The table lists the minimum direct gaps of 17 crystals that contain germanium, calculated with r2SCAN in VASP 6.6.1. Before these calculations, each structure was relaxed with PBEsol. The mean atomic mass is not a calculated result. It follows directly from the formula.

| crystal | minimum direct gap (eV) | mean atomic mass (u) |
|---|---|---|
| ZrHfGe2O8 (P422) | 4.300 | 45.2 |
| SiGeO4 (I4_1/amd) | 2.858 | 27.5 |
| Ge3PbSe4 (Cm) | 0.385 | 92.6 |
| Si13Ge (Cm) | 1.151 | 31.3 |
| Nb4Co4SiGe3 (P-43m) | 1.586 | 71.1 |
| NbInGe2O6 (P4/mmm) | 1.852 | 44.9 |
| TiGeO4 (F-43m) | 4.855 | 30.7 |
| HfSiGe2O8 (C2/m) | 3.072 | 40.0 |
| Si3Ge5 (Pm) | 0.636 | 55.9 |
| Ru4Si3Ge (R3) | 0.364 | 70.1 |
| BaGeO3 (R-3m) | 2.781 | 51.6 |
| MgGeAs2 (I-42d) | 1.193 | 61.7 |
| Ge3Sn3N8 (R3) | 1.101 | 49.0 |
| TiGe2O6 (C2) | 4.689 | 32.1 |
| Ge3SnTe4 (Pm) | 0.199 | 105.9 |
| SiGe5N8 (I-4) | 2.874 | 35.9 |
| Hf2Ge3SnO9 (P3m1) | 3.803 | 55.8 |

Start with the extremes. TiGeO4 has the largest minimum direct gap in the table, at 4.855 eV. Ge3SnTe4 has the smallest, at 0.199 eV. Now compare minimum direct gap and mean atomic mass. Crystals with a larger minimum direct gap mostly have a lower mean atomic mass. This is a tendency, not a strict rule.

Not every pair follows the trend. For Hf2Ge3SnO9 the minimum direct gap is 3.803 eV and the mean atomic mass is 55.8 u. For Si13Ge they are 1.151 eV and 31.3 u. So Hf2Ge3SnO9 has the larger minimum direct gap, but its mean atomic mass is higher. Another exception is ZrHfGe2O8 compared with SiGeO4. The minimum direct gap of ZrHfGe2O8 is larger (4.300 eV vs. 2.858 eV). Its mean atomic mass, however, is higher (45.2 u vs. 27.5 u). The mean minimum direct gap is 3.526 eV for the 8 crystals that contain oxygen. It is 1.054 eV for the others in the table.